Let me start with what is in the table: 10 crystals that contain calcium and their volume per atom, band gap and density, each value from an unnamed-code calculation with r2SCAN.

```
crystal     structure  volume per atom (Å³)  band gap (eV)  density (g/cm³)
Ca3PbF8        P4/mmm                14.342            5.0              4.6
Ca2Sc2O5         Ima2                13.574            4.2              3.4
Ca3Mg3N4         P2/m                15.842            0.8              2.6
CaAu5           F-43m                19.725            0.0             14.4
CaAgP           P-62m                19.898            0.0              5.0
Ca3MgO          Pm-3m                24.394            0.0              2.2
CaO2         I4_1/amd                16.786            0.0              2.4
CaPt5          P6/mmm                18.127            0.0             15.5
Ca3Ag3AsP2      P-62c                20.398            0.0              5.3
CaLiPb          P-6m2                25.802            0.0              5.5
```

There's a trend here: go to a larger band gap and the volume per atom tends to be smaller. Not every pair fits. With 5.0 eV, Ca3PbF8 has a larger band gap than Ca2Sc2O5 (4.2 eV), and still its volume per atom of 14.342 Å³ is larger than that of Ca2Sc2O5, 13.574 Å³.